### Calculated distance to the site's neighbours, change in volume per atom and density of states near the Fermi level of point defects in crystals that contain silicon

Below you will find 12 point defects in crystals that contain silicon. Their distance to the site's neighbours, change in volume per atom and density of states near the Fermi level were computed with PBE in VASP.

| crystal | crystal structure | defect | mean distance to neighbours (Å) | change in volume (%) | DOS within 0.4 eV of the Fermi level (states/eV per atom) |
|---|---|---|---|---|---|
| Si4GeC3 | Cm | 8.33% As | 2.3967 | 4.24 | 0.1 |
| PtSi | Pnma | 6.25% Sb | 2.7925 | 2.57 | 0.3 |
| VCo2Si6 | P-3m1 | Sn-doped, cell of 36 atoms | 2.7000 | 1.92 | 0.5 |
| Si3GeSn4 | Pm | 25% Sb | 2.7678 | 1.82 | 0.3 |
| Si2C | C2/m | 6.25% As | 2.1482 | 1.38 | 0.2 |
| CoNiSi4 | P4/mmm | Cu-doped, cell of 24 atoms | 2.3979 | 1.24 | 0.2 |
| CoNi2Si6 | P-3m1 | 12.5% Cu | 2.4035 | 1.14 | 0.2 |
| Si2GeC | R3m | Al-doped, cell of 32 atoms | 2.1209 | 0.63 | 0.2 |
| HfTiSi4 | Amm2 | 5% Al | 2.6845 | 0.42 | 0.3 |
| TiWSi2 | P-6m2 | 5.56% Ga | 2.7991 | 0.28 | 0.5 |
| ZnSiSb2 | P3m1 | 25% Ga | 2.7107 | 0.16 | 0.2 |
| MoSiGe | I4mm | 20% Cu | 2.6556 | −0.66 | 0.4 |

Si4GeC3 with 8.33% As comes out on top in change in volume per atom, at 4.24 %, while MoSiGe with 20% Cu sits at the bottom with −0.66 %. We do not see any clear link between change in volume per atom and density of states near the Fermi level for these crystals.